# Computed refractive index, static permittivity, maximum zone-centre phonon frequency without LO shift and volume per atom in a set of crystals of space group P3m1

For 6 crystals of space group P3m1, the refractive index, static permittivity, maximum zone-centre phonon frequency without LO shift and volume per atom were calculated with PBEsol, using Quantum ESPRESSO. The results are given in the following table.

| crystal | long-wavelength refractive index | static relative permittivity | max. phonon at Γ, no LO shift (cm⁻¹) | volume per atom (Å³) |
|---|---|---|---|---|
| Si4SnC5 | 2.766 | 11.23 | 918.7 | 11.4 |
| Zn2BeSeS2 | 2.498 | 9.07 | 582.6 | 18.5 |
| YAl2N3 | 2.482 | 11.70 | 773.6 | 12.7 |
| ZnBeS2 | 2.388 | 8.10 | 567.3 | 16.7 |
| MgZn3S4 | 2.350 | 8.38 | 388.8 | 20.0 |
| CaMgTe2 | 2.245 | 7.50 | 242.9 | 38.1 |

Of all entries, CaMgTe2 has the largest volume per atom (38.1 Å³) and Si4SnC5 the smallest (11.4 Å³). In general, the volume per atom is smaller where the maximum zone-centre phonon frequency without LO shift is higher. Zn2BeSeS2 and ZnBeS2 do not follow the tendency. The maximum zone-centre phonon frequency without LO shift is 582.6 cm⁻¹ for Zn2BeSeS2 and 567.3 cm⁻¹ for ZnBeS2, so higher for Zn2BeSeS2, while the volume per atom of Zn2BeSeS2 (18.5 Å³) is larger than that of ZnBeS2 (16.7 Å³).